### Crystals of space group P4/mmm: Fermi velocities

None of the values in this table are measured. The Fermi velocities of these 11 crystals of space group P4/mmm come from AM05 calculations carried out in Elk 10.4.9. Before these calculations, the structures had been relaxed with PBE, which is not the method used for the values here. Unlike the other columns, the mean atomic mass needs no calculation, since the formula alone fixes it.

```
crystal  mean atomic mass (u)  mean Fermi velocity (×10⁵ m/s)
Ga2Cu                      68                           10.62
ZrNbN2                     53                            8.29
TiTaC2                     63                            6.74
IrRu                      147                            6.70
AlCu2Rh                    64                            6.31
TiNbC2                     41                            6.18
HfTiC2                     63                            5.11
MnGa                       62                            4.92
CsRb                      109                            4.73
Ta2Cu                     142                            4.38
TiVC2                      31                            4.26
```

In this table there is no clear relation between mean atomic mass and Fermi velocity. The highest Fermi velocity in the table belongs to Ga2Cu, at 10.62 ×10⁵ m/s, and the lowest to TiVC2, at 4.26 ×10⁵ m/s.